For 16 crystals of three elements I calculated the maximum zone-centre phonon frequency without LO shift and mean nearest-neighbour distance with HISS, using the unnamed code, and collected the results below. The mean atomic mass is simply taken from each formula and isn't part of the calculated results.

```
crystal   structure  max. phonon at Γ, no LO shift (cm⁻¹)  mean nearest-neighbour distance (Å)  mean atomic mass (u)
Y2C3N6         C2/m                               2172.37                                1.413                  27.1
YGaO3          R-3c                                771.22                                2.003                  41.3
HfTi2C3        Immm                                719.31                                2.173                  51.7
LuGaO3         R-3c                                770.13                                1.992                  58.5
GaIn3N4       P-43m                                657.43                                2.029                  58.8
Nb2CoSi2       Immm                                499.83                                2.378                  60.2
Y3AlO         Pm-3m                                420.47                                2.552                  61.9
ZnAl2Se4      I-42m                                421.98                                2.405                  62.2
Y3ScO         Pm-3m                                295.47                                2.655                  65.5
V6SnSb         Pm-3                                287.04                                2.499                  68.3
CoPtO2         R-3m                                812.62                                1.909                  71.5
SiPb2O4      I4/mmm                                740.06                                2.007                  72.4
Y3Zn2Cu      P4/mmm                                159.79                                3.064                  76.8
Al2CuIr     Heusler                                323.31                                2.582                  77.4
Hf3C2N       I4/mmm                                665.92                                2.284                  95.6
CsPbBr3        Pnma                                150.88                                3.104                 116.0
```

Y2C3N6 has the highest maximum zone-centre phonon frequency without LO shift in the table at 2172.37 cm⁻¹, and CsPbBr3 the lowest at 150.88 cm⁻¹. As a rule, though with exceptions, the maximum zone-centre phonon frequency without LO shift is lower where the mean nearest-neighbour distance is larger. This does not hold for Al2CuIr and V6SnSb, though: the mean nearest-neighbour distance of Al2CuIr is larger (2.582 Å compared with 2.499 Å), yet its maximum zone-centre phonon frequency without LO shift is higher than that of V6SnSb (323.31 cm⁻¹ compared with 287.04 cm⁻¹).